Table of elastic constant C44 and electronic permittivity for crystals of space group P4/mmm

I used VASP with PBE to calculate the elastic constant C44 and electronic permittivity of 10 crystals of space group P4/mmm. The table collects the results.

| crystal | C44 (GPa) | electronic relative permittivity |
|---|---|---|
| SrCdF4 | 8.74 | 2.498 |
| Ba2InAgO4 | 2.14 | 4.811 |
| Sr2ZrHfO6 | 77.87 | 4.474 |
| Cs2IBr | 3.73 | 3.073 |
| Ca2ZrHfO6 | 66.32 | 4.532 |
| BaHfAl2O6 | 134.10 | 5.149 |
| Tl2IBr | 2.46 | 6.228 |
| Ba2ZrHfO6 | 89.46 | 4.755 |
| CaTi2SnO6 | 88.68 | 7.638 |
| Ca6BiPCl6 | 17.08 | 4.556 |

There is no clear tendency linking the electronic permittivity with the elastic constant C44 among these crystals.